**The volumes per atom of selected crystals that contain tantalum, as calculated**

For 16 crystals that contain tantalum, we report the volumes per atom as obtained from calculations with PBE+U, run in VASP 6.6.1. No calculation is needed for the mean atomic mass, which is obtained from the composition given by the formula.

| crystal | structure | mean atomic mass (u) | volume per atom (Å³) |
|---|---|---|---|
| PrGd2Ta2C6 | I4/mmm | 80.85 | 16.0 |
| Ta2Mn2FeO8 | C2/c | 50.43 | 12.1 |
| ErTaCrO6 | C2 | 55.13 | 12.4 |
| BaTaO3 | cubic perovskite | 73.26 | 14.0 |
| TaNi3Ag2O8 | R-3m | 50.05 | 12.2 |
| HfTa2CoO8 | P2 | 60.61 | 11.9 |
| Li2TaFe3O8 | C2/m | 35.03 | 11.2 |
| BaTa2Cr2O9 | Cmc2_1 | 53.37 | 13.7 |
| BaTa2Fe2O9 | I4/mmm | 53.92 | 14.6 |
| Ta2Mn2Co2O9 | P-3c1 | 48.91 | 11.7 |
| TaMn3B4O12 | R32 | 29.05 | 10.5 |
| Ba2TiTaO6 | P4/mmm | 59.95 | 13.8 |
| Ta2Co2O6F | Fd-3m | 54.07 | 11.7 |
| Li4TaFe3O8 | P2 | 31.51 | 9.9 |
| Ta2Zn2CoO8 | C2/c | 52.28 | 11.6 |
| BaGd2Ta2O9 | Aea2 | 68.41 | 14.5 |

Among the crystals listed, the largest volume per atom belongs to PrGd2Ta2C6 (16.0 Å³) and the smallest volume per atom to Li4TaFe3O8 (9.9 Å³). In general, the mean atomic mass follows the volume per atom: where the volume per atom is larger, the mean atomic mass is usually higher too. One departure from this trend is BaTa2Cr2O9: its volume per atom of 13.7 Å³ is larger than that of HfTa2CoO8 (11.9 Å³), yet its mean atomic mass, 53.37 u, is lower than the 60.61 u of HfTa2CoO8. Taken together, the 5 crystals in the table that contain barium reach a mean volume per atom of 14.1 Å³, while the others average 11.9 Å³. Not every crystal here is known to be makeable, since calculations of this kind do not settle that question, and some exist only on paper.